Using Quantum ESPRESSO 7.5 with PBE, formation energies were calculated for 13 crystals of space group P2_13. The table gives the results. Mean atomic masses come from the formulas, not from the calculations.

| crystal | mean atomic mass (u) | formation energy (eV/atom) |
|---|---|---|
| MnPb | 131.1 | 0.474 |
| NiSnSe | 85.5 | -0.336 |
| RuSi | 64.6 | -0.634 |
| SiO2 | 20.0 | -2.797 |
| Sb2AsP | 87.4 | 0.275 |
| GaHO2 | 25.7 | -1.407 |
| In2AsP | 83.9 | -0.107 |
| PdSnSe | 101.4 | -0.471 |
| NiSi | 43.4 | -0.387 |
| RuGe | 86.8 | -0.260 |
| CoSbS | 70.9 | -0.336 |
| ZrSO | 46.4 | -2.522 |
| PtSnSe | 130.9 | -0.553 |

At 0.474 eV/atom, the formation energy of MnPb is the highest in the set, while SiO2 sits at the bottom with -2.797 eV/atom. Sorting by formation energy puts the crystals roughly, but not strictly, in order of rising mean atomic mass. In2AsP and PtSnSe go against this: In2AsP has the higher formation energy (-0.107 eV/atom against -0.553 eV/atom), yet its mean atomic mass is lower, 83.9 u against 130.9 u.